## Calculated formation energy, lattice parameter a and density of crystals of space group P-43m that contain tellurium

Listed below are 10 crystals of space group P-43m that contain tellurium together with their formation energy, lattice parameter a and density, as calculated in UPET 0.3.1 at the PET-MAD-S 1.6 level.

```
crystal	formation energy (eV/atom)	a (Å)	density (g/cm³)
Hg4Te3Se	-0.22	6.49	7.7
ZnCd3Te4	-0.58	6.44	5.7
Zn3CdTe4	-0.58	6.22	5.6
Cd4Te3Se	-0.62	6.45	5.6
Zn4Te3Se	-0.65	6.00	5.6
Zn4TeSe3	-0.79	5.78	5.4
Y4Sb2Te3	-0.99	7.12	4.5
Y4As2Te3	-1.09	6.97	4.4
Y4P2Te3	-1.06	6.88	4.1
Mg4Te3Se	-1.17	6.33	3.7
```

There is a tendency, rather than a strict rule, for a higher formation energy to accompany a higher density. Compare Y4P2Te3 with Y4As2Te3. The formation energy is -1.06 eV/atom for Y4P2Te3 and -1.09 eV/atom for Y4As2Te3, so Y4P2Te3 has the higher formation energy, but its density is lower: 4.1 g/cm³ against 4.4 g/cm³. Down the group, the density climbs steadily: Y4P2Te3 4.1 g/cm³, Y4As2Te3 4.4 g/cm³, Y4Sb2Te3 4.5 g/cm³. For the density, the extremes are Hg4Te3Se (7.7 g/cm³) and Mg4Te3Se (3.7 g/cm³), the former being the highest and the latter the lowest. The mean density is 4.3 g/cm³ among the 3 crystals that contain yttrium and 5.6 g/cm³ among those that do not.